# Maximum atomic spin moment and band gap across a set of crystals of space group P2_1/c

The values in this table were calculated, not taken from elsewhere: maximum atomic spin moment and band gap for 7 crystals of space group P2_1/c, from PBE runs in SIESTA. The mean atomic mass was not a result of the calculations but followed from the formula. As is usual for PBE, the calculated band gaps were likely smaller than measured ones.

| crystal | max. spin moment of an atom (μB) | band gap (eV) | mean atomic mass (u) |
|---|---|---|---|
| HfVO4 | 0.999 | 0.00 | 49 |
| VO2 | 1.053 | 0.00 | 28 |
| Y2TiNiO6 | 1.522 | 1.20 | 38 |
| LiLa2RuO6 | 1.813 | 0.35 | 48 |
| TaMoO4 | 2.361 | 0.00 | 57 |
| VMnO4 | 3.075 | 0.00 | 28 |
| CrF2 | 3.736 | 0.75 | 30 |

Of all the crystals in the table, CrF2 came out with the largest maximum atomic spin moment, 3.736 μB, while HfVO4 came out with the smallest maximum atomic spin moment, 0.999 μB. Plotting the maximum atomic spin moment against the band gap for these crystals gave no clear pattern.